Here we turn to 12 crystals of space group Fm-3m that contain oxygen. Their lattice parameter a, static permittivity and electronic permittivity, as calculated with PBEsol in VASP 6.6.1, are listed in the table that follows. Calculations of this type leave open whether all the crystals listed can be made, and some of them have so far existed only on paper.

\begin{tabular}{lrrr}
\hline
crystal & a (Å) & static relative permittivity & electronic relative permittivity \\
\hline
Sr2TiGeO6 & 7.70 & 37.9 & 5.1 \\
Ba2LiReO6 & 8.10 & 24.4 & 4.9 \\
Ba2ZrGeO6 & 8.06 & 25.0 & 4.9 \\
Sr2NbGaO6 & 7.88 & 38.6 & 4.8 \\
Ba2AlSbO6 & 7.95 & 17.0 & 4.5 \\
Ba2LuSbO6 & 8.33 & 24.1 & 4.4 \\
Sr2HfGeO6 & 7.88 & 28.2 & 4.3 \\
Ba2MgSO6 & 7.77 & 20.8 & 4.3 \\
Ba2SrSO6 & 8.14 & 16.4 & 4.2 \\
Ca6TiO8 & 9.38 & 16.2 & 3.9 \\
Ba2NaIO6 & 8.31 & 14.4 & 3.7 \\
Na6BrClO2 & 9.03 & 14.3 & 3.1 \\
\hline
\end{tabular}

In the table, Ca6TiO8 has the largest lattice parameter a and Sr2TiGeO6 the smallest, with values of 9.38 Å and 7.70 Å respectively. We can see a general tendency here: where the static permittivity is higher, the lattice parameter a is mostly smaller. Looking closely, Ba2ZrGeO6 and Ba2MgSO6 do not fit the pattern. The static permittivity is 25.0 for Ba2ZrGeO6 and 20.8 for Ba2MgSO6, while the lattice parameter a is 8.06 Å for Ba2ZrGeO6 and 7.77 Å for Ba2MgSO6, so the lattice parameter a of Ba2ZrGeO6 is larger. A further exception appears when we compare Ba2LiReO6 with Ba2AlSbO6. Although Ba2LiReO6 has a higher static permittivity than Ba2AlSbO6, 24.4 as opposed to 17.0, its lattice parameter a is larger, at 8.10 Å compared with 7.95 Å.